The table lists the calculated elastic constant C12, volume per atom and elastic constant C44 of 10 crystals of space group Fm-3m. All values were obtained with PET-MAD-S 1.6 in UPET 0.3.1.

```
crystal	C12 (GPa)	volume per atom (Å³)	C44 (GPa)
Ba2MgWO6	85	13.3	98.26
Au7Sn	103	18.4	14.61
K2SnI6	10	42.6	7.55
BaSrSn6	32	29.7	24.37
Li3Hg	27	17.1	19.13
InMo3	198	16.7	76.01
Li3Pb	23	18.4	32.81
Nb3Al	136	17.5	45.60
InAg3	76	18.5	52.32
Rb2PtCl6	10	27.8	10.04
```

Ordering the crystals by volume per atom shows that the elastic constant C44 is generally lower where the volume per atom is larger. Compared with Li3Hg, InAg3 has a larger volume per atom (18.5 Å³ against 17.1 Å³) but an elastic constant C44 that is higher (52.32 GPa against 19.13 GPa). This pair runs against the tendency. For the 3 crystals that contain tin, the mean volume per atom is 30.2 Å³. The remaining entries average 18.5 Å³.